## Crystals that contain oxygen: density and minimum direct gap

The table lists density and minimum direct gap for 14 crystals that contain oxygen. I calculated all values with r2SCAN in VASP.

| crystal | density (g/cm³) | minimum direct gap (eV) |
|---|---|---|
| NaHO (R3m) | 2.283 | 4.4 |
| ScBiO4 (I-4) | 3.308 | 2.7 |
| NaScSe2O6 (Pnma) | 3.729 | 4.4 |
| RbScTiO4 (I4mm) | 3.785 | 2.7 |
| NaNbO3 (R3c) | 4.559 | 3.3 |
| BaTiSO2 (P4/mmm) | 5.120 | 1.2 |
| Ba2SO (Pmma) | 5.126 | 1.7 |
| Sr3Zr2PbO9 (P4/mmm) | 6.052 | 2.2 |
| Zr2HfTiO8 (Cmm2) | 6.122 | 3.1 |
| ZrGe2O6 (Immm) | 6.132 | 1.5 |
| LaAlO3 (Imma) | 6.530 | 4.3 |
| ZrHfO4 (Pmn2_1) | 7.307 | 4.3 |
| Zr2HfO6 (I4/mmm) | 7.752 | 4.2 |
| Bi2O3 (Pccn) | 8.640 | 2.6 |

I find no clear relation between the minimum direct gap and the density in this table. Crystals that contain sodium (3 of them) show a mean minimum direct gap of 4.0 eV. The others show 2.8 eV.